This table covers 14 films with (11-20) faces. For each of them it gives the ionisation energy, electron affinity and band gap. The values come from HSE06+D3(BJ) calculations run in VASP 6.6.1. The crystal structures had been relaxed with PBE before these calculations.

\begin{tabular}{lrrrrr}
\hline
crystal & crystal structure & film & ionisation energy (eV) & electron affinity (eV) & band gap (eV) \\
\hline
ZnGeN2(11-20) & R3m & 9.7 Å & 6.07 & 4.871 & 1.20 \\
InN(11-20) & wurtzite & 7.1 Å & 5.98 & 4.701 & 1.28 \\
AlInS3(11-20) & R3c & 12.7 Å & 7.03 & 4.581 & 2.45 \\
CdHgSeS(11-20) & P3m1 & 8.6 Å & 6.40 & 4.393 & 2.01 \\
Al2AsP(11-20) & R3m & 7.9 Å & 6.01 & 4.044 & 1.96 \\
Cd2SeS(11-20) & P3m1 & 8.6 Å & 6.59 & 3.971 & 2.62 \\
In3As2P(11-20) & P3m1 & 8.6 Å & 5.42 & 3.863 & 1.56 \\
Al2Ga2InAs5(11-20) & R3m & 8.2 Å & 5.52 & 3.753 & 1.77 \\
GaInSb2(11-20) & P3m1 & 9.1 Å & 5.12 & 3.652 & 1.47 \\
GdInN2(11-20) & R-3m & 5.2 Å & 3.86 & 3.631 & 0.22 \\
ZnCdTe2(11-20) & R3m & 9.0 Å & 5.81 & 3.513 & 2.29 \\
Sr2AgAuBi2(11-20) & P-6m2 & 9.8 Å & 4.05 & 3.396 & 0.66 \\
CuCl(11-20) & wurtzite & 7.6 Å & 6.30 & 3.181 & 3.12 \\
MgZnO2(11-20) & P3m1 & 6.6 Å & 6.95 & 3.131 & 3.82 \\
\hline
\end{tabular}

MgZnO2(11-20) has the largest band gap of the table, 3.82 eV. GdInN2(11-20) has the smallest, 0.22 eV. The ionisation energy and the band gap tend to rise together. This holds for most, though not necessarily all, entries. An exception appears with ZnGeN2(11-20) and Al2Ga2InAs5(11-20). With 6.07 eV, ZnGeN2(11-20) has the higher ionisation energy, while Al2Ga2InAs5(11-20) has 5.52 eV. The band gap of ZnGeN2(11-20), 1.20 eV, is smaller than the 1.77 eV of Al2Ga2InAs5(11-20).